### Calculated band gap and mean nearest-neighbour distance for single layers

The band gap and mean nearest-neighbour distance shown here were calculated for 20 single layers with GPAW 26.7.0 at the PBEsol level.

```
crystal        band gap (eV)  mean nearest-neighbour distance (Å)
Ba2ZrSnP2Cl2             0.4                               2.7532
ZrHfP2Br2                2.0                               2.6011
Al2PN                    0.9                               1.9254
GaBi2SbS6                0.8                               2.5759
Hf2TiSe6                 0.0                               2.5851
TiMoSe2S2                0.0                               2.4355
WSnS4                    0.0                               2.4272
Nb2MoSeS5                0.0                               2.4285
IrO2                     0.0                               2.0028
Fe8TeSe3S4               0.0                               2.1898
Ta2Te3S                  0.0                               2.5957
SiGe10P12C               1.2                               2.2472
YScNb2Se12               0.0                               2.5605
GeSn3Se4S4               0.6                               2.5423
Bi4Sb2Te9                0.8                               3.0303
GeSnSb4Te6Se2            0.5                               2.8893
Ta4Te5S3                 0.0                               2.5732
Ta3NbC2S4                0.0                               2.3175
TiTe2                    0.0                               2.7430
SrHfTe6                  0.0                               3.0490
```

The mean nearest-neighbour distance ranges from 1.9254 Å for Al2PN to 3.0490 Å for SrHfTe6. Compared crystal by crystal, band gap and mean nearest-neighbour distance follow no recognizable pattern.